Here we consider 8 crystals of three elements and report their volume per atom, density and minimum direct gap, which were calculated at the PBE level with GPAW.

```
crystal  structure  volume per atom (Å³)  density (g/cm³)  minimum direct gap (eV)
ZrSiO4      I4_1/a                 10.06            5.040                    4.253
LaTaO4       P-4m2                 12.80            8.300                    2.656
CsAgF2        R-3m                 20.89            5.540                    2.022
Ba4Se3S      Pm-3m                 36.30            4.679                    2.011
Al2InP3       P3m1                 22.60            3.204                    1.752
B3SbAs2       P3m1                 15.38            5.471                    1.500
Mg2ZnN2      P-3m1                 11.61            4.063                    0.694
Pb5Se4S       Immm                 29.32            7.839                    0.396
```

There is no evident connection here between the density and the minimum direct gap.